# How crystals that contain lithium differ in Young's modulus, refractive index and Poisson's ratio

Collected below are 12 crystals that contain lithium and their Young's modulus, refractive index and Poisson's ratio, each value the result of a PBE calculation in the unnamed code.

| crystal | Young's modulus (GPa) | long-wavelength refractive index | Poisson's ratio |
|---|---|---|---|
| LiYTe2 (R3m) | 11 | 2.3 | 0.40 |
| LiAgCl2 (Pmn2_1) | 16 | 1.8 | 0.39 |
| Na3Li5Se4 (P-43m) | 27 | 2.0 | 0.34 |
| K2Li2GeSe4 (Fddd) | 26 | 2.3 | 0.32 |
| Li2CdGeSe4 (I-42m) | 38 | 2.5 | 0.31 |
| LiAgH2 (Pmn2_1) | 57 | 2.5 | 0.28 |
| NaLi2Bi3S6 (C2/m) | 57 | 3.0 | 0.27 |
| Na7LiSe4 (P-43m) | 35 | 2.0 | 0.26 |
| Na2LiBi3S6 (C2/m) | 58 | 2.9 | 0.26 |
| Li2TiF6 (P4_2/mnm) | 69 | 1.6 | 0.26 |
| Li2SnF6 (P-31m) | 82 | 1.5 | 0.25 |
| Li3SI (R3) | 39 | 2.0 | 0.25 |

Knowing the refractive index of a crystal here says little about its Poisson's ratio. NaLi2Bi3S6 tops the list for refractive index with 3.0, while Li2SnF6 comes last with 1.5. On average, the refractive index comes to 2.6 for the 3 crystals that contain sulfur, and to 2.1 for the rest.